### A table of band gap on the k-point mesh and net spin moment per atom for crystals that contain oxygen

The table lists the calculated band gap on the k-point mesh and net spin moment per atom of 13 crystals that contain oxygen, obtained at the r2SCAN level with VASP 6.6.1. Before these calculations, the crystal structures had been relaxed with PBE+U. Zero stands for any gap under 0.1 eV. No calculation was needed for the mean atomic mass, which followed from each formula.

| crystal | gap on the k-point mesh (eV) | net moment per atom (μB) | mean atomic mass (u) |
|---|---|---|---|
| CaFe3O4 (R-3c) | 0.93 | 0.00 | 34.0 |
| Sr3Mn2CrO9 (R3m) | 0.21 | 0.13 | 37.9 |
| VRh2O6 (P4_2/mnm) | 0.00 | 0.00 | 39.2 |
| Li3Co4SbO8 (C2/m) | 1.26 | 0.00 | 31.6 |
| Na2Cr6O13 (C2/m) | 0.00 | 0.57 | 26.9 |
| CaV2Bi2O9 (Aea2) | 2.10 | 0.00 | 50.3 |
| Fe2HgO4 (I4_1/amd) | 0.78 | 0.00 | 53.8 |
| Mn5Cr5Ni2O16 (Cm) | 0.00 | 1.47 | 32.4 |
| Ni4Sb2O9 (P2_1) | 0.00 | 0.04 | 41.5 |
| NaCoCuO2 (Pnma) | 0.00 | 0.60 | 35.5 |
| BaSr2Cr3O9 (P1) | 0.15 | 0.40 | 40.8 |
| SrCr2Ni2O8 (P1) | 0.00 | 0.46 | 33.6 |
| VMoO5 (P4/n) | 1.30 | 0.00 | 32.4 |

The mean band gap on the k-point mesh was 1.13 eV for the 3 crystals that contain vanadium and 0.33 eV for the remainder. Crystals with a larger net spin moment per atom mostly had a smaller band gap on the k-point mesh. A counterexample came from Sr3Mn2CrO9 and VRh2O6: with 0.13 μB the net spin moment per atom of Sr3Mn2CrO9 was larger than the 0.00 μB of VRh2O6, but its band gap on the k-point mesh of 0.21 eV was larger than 0.00 eV.